### Density of states near the Fermi level, change in volume per atom and distance to the site's neighbours of point defects in crystals that contain oxygen

I ran 8 point defects in crystals that contain oxygen through VASP 6.6.1 at the PBEsol level. The table gives their density of states near the Fermi level, change in volume per atom and distance to the site's neighbours.

| crystal | crystal structure | defect | DOS within 0.4 eV of the Fermi level (states/eV per atom) | change in volume (%) | mean distance to neighbours (Å) |
|---|---|---|---|---|---|
| TiO | NiAs type | Nb-doped, cell of 36 atoms | 0.440 | 0.8 | 2.184 |
| HfTiV2O8 | Immm | 4.17% N | 0.328 | 2.2 | 1.988 |
| HfIrRu2O8 | Immm | N-doped, cell of 24 atoms | 0.549 | 0.6 | 1.971 |
| NbVO4 | P-42_1m | 6.25% H | 0.389 | 0.6 | 2.097 |
| VPbO3 | P4mm | 4.17% N | 0.395 | −1.0 | 1.648 |
| TiRuPb2O6 | I4/m | 16.7% F | 0.364 | 5.4 | 2.217 |
| MnO2 | P4_2/mnm | Al-doped, cell of 24 atoms | 0.273 | −0.2 | 1.881 |
| IrO2 | P4_2/mnm | Ru-doped, cell of 24 atoms | 0.472 | −0.4 | 1.966 |

Distance to the site's neighbours and change in volume per atom tend to go together. Where the distance to the site's neighbours is larger, the change in volume per atom is usually larger too. Nb-doped TiO and HfTiV2O8 with 4.17% N go against this. Nb-doped TiO has the larger distance to the site's neighbours of the two (2.184 Å against 1.988 Å), but its change in volume per atom is smaller: 0.8 % against 2.2 %.